Comparing densities of states near the Fermi level across crystals that contain titanium

Below, the table shows the densities of states near the Fermi level of 13 crystals that contain titanium, as we calculate them with LDA in FLEUR. Before these calculations, we relax the crystal structures with PBEsol. Unlike the other columns, the mean atomic mass is not a calculated result but follows from the formula.

| crystal | structure | DOS within 0.2 eV of the Fermi level (states/eV per atom) | mean atomic mass (u) |
|---|---|---|---|
| Ti2CuIr | P4/mmm | 0.93 | 87.88 |
| TiPdGe2 | Pmn2_1 | 0.35 | 74.89 |
| HfTi3N2 | Amm2 | 0.48 | 58.35 |
| Ti2BrNF2 | Pmmm | 0.39 | 37.94 |
| Ti2N | rutile | 0.49 | 36.58 |
| TiCo4Mo | F-43m | 1.72 | 63.26 |
| TiGaSb | Fdd2 | 0.39 | 79.78 |
| Ti2NbMoN4 | P2/m | 0.46 | 42.58 |
| Ti2TaN3 | Immm | 0.41 | 53.12 |
| TiBiO3 | cubic perovskite | 0.45 | 60.97 |
| ZrTi2C3 | P-3m1 | 0.15 | 37.17 |
| TiH2 | I4/mmm | 0.40 | 16.63 |
| TiNiSiGe | Pm | 0.60 | 51.82 |

TiCo4Mo has the highest density of states near the Fermi level in the table (1.72 states/eV per atom), and ZrTi2C3 has the lowest density of states near the Fermi level (0.15 states/eV per atom). The mean atomic mass does not follow the density of states near the Fermi level in any clear way here.